This table gathers calculated Young's modulus, minimum optical phonon frequency, mean nearest-neighbour distance and bulk modulus for 14 crystals of space group C2/m. The calculations were done in LAMMPS with EAM.

```
crystal	Young's modulus (GPa)	min. optical phonon at Γ (cm⁻¹)	mean nearest-neighbour distance (Å)	bulk modulus (GPa)
W4Mo3	367	135	2.73	291.51
Co3Pd2	154	135	2.58	186.42
AgMo7	277	128	2.72	213.88
Ni7Pd	196	117	2.49	174.88
CoNiCu	183	109	2.49	154.78
Ni3Pd2	122	105	2.55	149.98
Zr4Fe3Mo5	228	99	2.70	204.94
Ag2Pt3	168	99	2.73	230.21
FePd	144	98	2.57	176.54
Ni3Pd	159	92	2.52	155.71
Ni5Pd	184	91	2.50	168.55
Fe3Pd	121	80	2.55	143.45
Fe7Ni	204	63	2.44	189.30
CoNi6Pt7	160	46	2.59	216.83
```

The mean nearest-neighbour distance is almost identical for W4Mo3 and AgMo7, 2.73 Å against 2.72 Å, yet their bulk moduli differ clearly, 291.51 GPa against 213.88 GPa. The mean nearest-neighbour distance and the bulk modulus mostly rise together here. The tendency does not hold everywhere. Compare Ni3Pd2 and Fe7Ni: the mean nearest-neighbour distance is 2.55 Å for Ni3Pd2 and 2.44 Å for Fe7Ni, while the bulk modulus is 149.98 GPa for Ni3Pd2 and 189.30 GPa for Fe7Ni, so the bulk modulus of Ni3Pd2 is lower.